Films that contain tungsten compared by mean nearest-neighbour distance and surface energy

The table lists the mean nearest-neighbour distance and surface energy of 11 films that contain tungsten. All values were calculated with LDA in VASP.

| crystal | crystal structure | film | mean nearest-neighbour distance (Å) | surface energy (J/m²) |
|---|---|---|---|---|
| TiWO4(100) | I-4m2 | 7.8 Å | 1.881 | 1.3 |
| TaWN2(11-20) | P3m1 | 6.0 Å | 1.958 | 1.7 |
| WP2(010) | Cmc2_1 | 5.5 Å | 2.293 | 1.8 |
| NbWO4(100) | Cmmm | 10.4 Å | 1.949 | 1.9 |
| WN(11-20) | WC type | 5.7 Å | 2.082 | 2.2 |
| WMo2Si6(001) | C222 | 19.6 Å | 2.509 | 2.3 |
| WMoSi4(100) | C2/m | 15.6 Å | 2.549 | 2.8 |
| WMo4(110) | I4/m | 14.8 Å | 2.640 | 3.6 |
| W2Mo(10-10) | P-3m1 | 7.7 Å | 2.564 | 3.9 |
| TaWMo(100) | Fmm2 | 7.9 Å | 2.594 | 3.9 |
| NbWB2(010) | Amm2 | 8.0 Å | 2.051 | 4.4 |

Where the surface energy is higher, the mean nearest-neighbour distance is mostly larger too. Compare NbWB2(010) with WMoSi4(100). The surface energy of NbWB2(010) is higher, at 4.4 J/m² versus 2.8 J/m². Its mean nearest-neighbour distance, at 2.051 Å versus 2.549 Å, is smaller all the same.